PW91 calculations in VASP give the band gap and effective hole mass of the 9 crystals of space group P3m1 listed here.

| crystal | band gap (eV) | hole mass (mₑ) |
|---|---|---|
| Mg2Zn4Se5S | 1.5 | 0.393 |
| Zn6Te2Se3S | 0.3 | 0.209 |
| BaTiCO | 1.3 | 1.907 |
| LaScO3 | 3.5 | 1.944 |
| ZrHfSnO6 | 2.5 | 0.990 |
| Si3Ge | 0.4 | 0.195 |
| Zn3TeSeS | 0.3 | 0.205 |
| Ga2InAsP2 | 0.4 | 0.089 |
| Zn2CdHgS4 | 0.6 | 0.315 |

The effective hole mass hardly differs between BaTiCO (1.907 mₑ) and LaScO3 (1.944 mₑ), while the band gap does (1.3 eV against 3.5 eV). A larger effective hole mass tends to go with a larger band gap.

Exceptions exist. For Zn6Te2Se3S, the effective hole mass is 0.209 mₑ and the band gap 0.3 eV, for Si3Ge they are 0.195 mₑ and 0.4 eV, so the effective hole mass of Zn6Te2Se3S is larger while its band gap is smaller. Averaged over the 3 crystals that contain oxygen, the band gap is 2.4 eV, against 0.6 eV for the others.